## Crystals of space group P-3m1 compared by formation energy and volume per atom

For 6 crystals of space group P-3m1, the table gives the formation energy and volume per atom as calculated with PBEsol in VASP 6.6.1. The calculations do not produce the mean atomic mass, which follows from the chemical formula.

```
crystal     formation energy (eV/atom)  volume per atom (Å³)  mean atomic mass (u)
KEuAu2As2                        -0.69                 24.73                   122
Pt2Si3                           -0.40                 15.80                    95
Zr2HfSe6                         -1.02                 22.63                    93
HfNbN2                           -1.63                 10.86                    75
Ba3Ta2SnO9                       -2.79                 15.32                    69
Ba3CaNb2O9                       -3.07                 14.57                    52
```

The largest volume per atom belongs to KEuAu2As2, with 24.73 Å³. At the other end, the volume per atom of HfNbN2 is smallest, with 10.86 Å³. A larger volume per atom largely goes together with a higher mean atomic mass, though not for every pair of crystals. Compared with Pt2Si3, Zr2HfSe6 has a larger volume per atom (22.63 Å³ against 15.80 Å³) but a lower mean atomic mass (93 u against 95 u), contrary to the trend.